# Computed values for crystals that contain carbon: Young's modulus, elastic constant C12 and Poisson's ratio

For 7 crystals that contain carbon, the Young's modulus, elastic constant C12 and Poisson's ratio were calculated with PET-MAD-S 1.6 using UPET 0.3.1, and the results are collected in the following table. The mean atomic mass is not a result of the calculations. It follows directly from the chemical formula.

```
crystal   structure  Young's modulus (GPa)  mean atomic mass (u)  C12 (GPa)  Poisson's ratio
Hf4CN3        Pm-3m                    384                  96.0         95            0.241
HfRuWC        P-6m2                    280                 118.9        127            0.310
Mo3Si5C8       P3m1                    282                  32.8        120            0.277
Ti2VC3       I4/mmm                    415                  30.5        156            0.210
Ta6CN2         P312                    315                 125.1        144            0.286
ZrMoC2       P4/mmm                    321                  52.8        258            0.288
ZrV5CN5        P3m1                    441                  35.7        179            0.231
```

- In this set, ZrV5CN5 stands at the top in Young's modulus, with 441 GPa, and HfRuWC at the bottom, with 280 GPa.
- A higher Young's modulus usually goes together with a lower Poisson's ratio in this table.
- Not every pair follows this rule. With 321 GPa against 282 GPa, ZrMoC2 has a higher Young's modulus than Mo3Si5C8, but its Poisson's ratio is higher: 0.288 compared with 0.277.
- Averaged over the 3 crystals that contain nitrogen, the Young's modulus is 380 GPa. For the remaining crystals the mean is 324 GPa.